For 11 films that contain boron, we calculated the mean nearest-neighbour distance and surface energy with PET-OMat-S, using UPET. The results are collected in the table below.

```
crystal          crystal structure    film  mean nearest-neighbour distance (Å)  surface energy (J/m²)
MoB2(11-20)                   R-3m   4.5 Å                                1.889                    3.0
EuB6(110)                    Pm-3m   8.8 Å                                1.871                    2.6
FeNiB(110)                    Fmmm   7.1 Å                                2.010                    2.3
YB4(100)                    P4/mbm  14.0 Å                                1.887                    2.2
LuNi2B2C(100)               I4/mmm   3.5 Å                                1.788                    2.1
B2SbAs(11-20)                  R3m   8.9 Å                                2.105                    1.2
Ca3BN3(110)                 P4/mmm  12.6 Å                                1.895                    0.6
Al2In2BP5(010)                  Cm   3.8 Å                                2.190                    0.5
AlGaBAs3(11-20)               P3m1   5.8 Å                                2.225                    0.5
GaBAs2(11-20)                  R3m  14.9 Å                                2.178                    0.3
In2BAs3(11-20)                P3m1   8.1 Å                                2.359                    0.1
```

The values of the mean nearest-neighbour distance span a range between LuNi2B2C(100), at 1.788 Å, and In2BAs3(11-20), at 2.359 Å. As a rule, though not without exceptions, the crystals with the higher surface energies show the smaller mean nearest-neighbour distances. An example that departs from the trend is MoB2(11-20). Its surface energy of 3.0 J/m² lies above the 2.1 J/m² of LuNi2B2C(100), yet its mean nearest-neighbour distance is larger: 1.889 Å against 1.788 Å.